This table contains 18 crystals of 5 elements. Their density, formation energy and mean nearest-neighbour distance were not taken from experiment but calculated with SevenNet-l3i5 in SevenNet.

\begin{tabular}{lrrrr}
\hline
crystal & structure & density (g/cm³) & formation energy (eV/atom) & mean nearest-neighbour distance (Å) \\
\hline
Ge2Pb2Te2SeS & Pmm2 & 6.56 & -0.27 & 2.8415 \\
ZnCd2Hg3Te3Se3 & Cm & 6.47 & -0.35 & 2.7012 \\
AlGa2InAsP3 & Cm & 4.10 & -0.39 & 2.4188 \\
TiV3CoPd3Si4 & Pm & 6.90 & -0.60 & 2.4073 \\
Na2LiGa3Se3S3 & P31m & 4.08 & -0.77 & 2.6085 \\
Al12Ni2Rh6IrRu3 & Fmm2 & 8.06 & -0.96 & 2.5667 \\
Mg2Zn2Cd2S5O & Cm & 3.80 & -1.03 & 2.3165 \\
MgCuGeSnO6 & R3 & 5.71 & -1.58 & 1.9765 \\
Sr2Bi2BrClO4 & Amm2 & 5.93 & -2.00 & 2.5104 \\
CaZrSnPbO6 & F-43m & 6.47 & -2.24 & 2.2321 \\
BaLaCuBO5 & P4bm & 5.94 & -2.48 & 1.8701 \\
SrCaScReO6 & F-43m & 5.78 & -2.60 & 2.1496 \\
KNaHf4Bi2O12 & Pmm2 & 8.04 & -2.69 & 2.1159 \\
BaSrCa2Nb4O12 & I4mm & 5.24 & -2.71 & 2.1702 \\
CaZrHfPbO6 & F-43m & 7.07 & -2.81 & 2.2431 \\
KSrZrNbO6 & F-43m & 4.79 & -2.84 & 2.2078 \\
CsBe2BO3F2 & R32 & 3.23 & -2.87 & 1.6388 \\
KCaZrTaO6 & F-43m & 5.39 & -2.90 & 2.1874 \\
\hline
\end{tabular}

Of all entries, Ge2Pb2Te2SeS has the largest mean nearest-neighbour distance, at 2.8415 Å, and CsBe2BO3F2 the smallest, at 1.6388 Å. In general, a higher formation energy goes with a larger mean nearest-neighbour distance in this table, although the relation does not hold for every pair. Against this tendency, the mean nearest-neighbour distance of MgCuGeSnO6 (1.9765 Å) is smaller than that of CaZrHfPbO6 (2.2431 Å), even though the formation energy of MgCuGeSnO6 (-1.58 eV/atom) is higher than that of CaZrHfPbO6 (-2.81 eV/atom). Although the formation energy is almost equal for KSrZrNbO6 and CsBe2BO3F2, at -2.84 eV/atom and -2.87 eV/atom, the mean nearest-neighbour distance differs markedly: 2.2078 Å for KSrZrNbO6 against 1.6388 Å for CsBe2BO3F2. Calculations like these leave open whether all of the crystals can be made, and some of them exist only on paper.